Here we look at 11 sheets that contain bismuth. Their band gap and energy above the bulk were calculated in GPAW 26.7.0 with r2SCAN+D3(BJ), and the table below shows the results.

```json
[
  {"crystal": "BiSbI6", "form": "3 layers", "band gap (eV)": 2.3, "energy above the bulk (J/m²)": 0.176},
  {"crystal": "BiIO", "form": "single layer", "band gap (eV)": 1.9, "energy above the bulk (J/m²)": 0.270},
  {"crystal": "BiSbS3", "form": "single layer", "band gap (eV)": 1.5, "energy above the bulk (J/m²)": 0.259},
  {"crystal": "Bi3SbTe4S2", "form": "single layer", "band gap (eV)": 1.2, "energy above the bulk (J/m²)": 0.321},
  {"crystal": "Bi2S2O", "form": "single layer", "band gap (eV)": 1.1, "energy above the bulk (J/m²)": 0.611},
  {"crystal": "Bi3SbTeSe3S2", "form": "single layer", "band gap (eV)": 1.1, "energy above the bulk (J/m²)": 0.315},
  {"crystal": "Bi2S3", "form": "3 layers", "band gap (eV)": 1.0, "energy above the bulk (J/m²)": 0.298},
  {"crystal": "BiSb5Te9", "form": "single layer", "band gap (eV)": 0.9, "energy above the bulk (J/m²)": 0.315},
  {"crystal": "BiSbTeSe2", "form": "3 layers", "band gap (eV)": 0.9, "energy above the bulk (J/m²)": 0.329},
  {"crystal": "GeSnBi4Te8", "form": "2 layers", "band gap (eV)": 0.0, "energy above the bulk (J/m²)": 0.349},
  {"crystal": "GeSnBi4Se8", "form": "2 layers", "band gap (eV)": 0.0, "energy above the bulk (J/m²)": 0.348}
]
```

There is a general tendency in the table for the band gap to decrease as the energy above the bulk increases. Contrary to this tendency, Bi3SbTe4S2 has a higher energy above the bulk than Bi2S3 (0.321 J/m² against 0.298 J/m²), while its band gap is larger (1.2 eV against 1.0 eV).